### Calculated density, band gap and mean nearest-neighbour distance of crystals of space group Cmc2_1 that contain oxygen

GPAW 26.7.0 calculations with PBE gave the density, band gap and mean nearest-neighbour distance of the 12 crystals of space group Cmc2_1 that contain oxygen in the table. The mean atomic mass follows directly from each formula and is not an output of the calculations.

```
crystal	density (g/cm³)	band gap (eV)	mean nearest-neighbour distance (Å)	mean atomic mass (u)
Hf2N2O	6.469	3.3	1.997	80
SiSb2O5	5.171	2.8	1.831	44
Hf3N2O3	8.860	3.2	2.077	76
MgZnCdS2O	4.122	1.2	2.244	47
Ge3N2O3	5.431	0.9	1.890	37
MgZnCdO3	5.106	1.0	2.029	42
La2Ti2O7	5.627	3.0	1.983	44
Cs2PbO3	6.107	1.5	2.436	87
MgTi2O5	3.557	2.8	1.928	25
TiO2	1.786	3.3	1.820	27
Zn3SO2	4.960	1.2	2.067	43
Si2P2O	2.342	1.5	1.904	27
```

The density ranges from 1.786 g/cm³ for TiO2 to 8.860 g/cm³ for Hf3N2O3. A higher density generally goes with a higher mean atomic mass here, though not in every case. Not every pair fits. Although the density of Ge3N2O3 is higher than that of MgZnCdS2O (5.431 g/cm³, 4.122 g/cm³), its mean atomic mass, 37 u, is lower than the 47 u of MgZnCdS2O. Volume per atom: 18.9 Å³ for MgZnCdS2O, 11.2 Å³ for Ge3N2O3. This difference is why MgZnCdS2O is the less dense crystal, although its atoms are heavier. Hf3N2O3 is another exception: its density is higher than that of Cs2PbO3 (8.860 g/cm³ against 6.107 g/cm³), yet its mean atomic mass, 76 u, is lower than the 87 u of Cs2PbO3. More volume per atom makes Cs2PbO3 less dense than Hf3N2O3 even though its atoms are heavier. The volumes per atom are 23.6 Å³ and 14.3 Å³. If the table is split, the 3 crystals that contain nitrogen come to a mean density of 6.920 g/cm³, the rest to 4.309 g/cm³.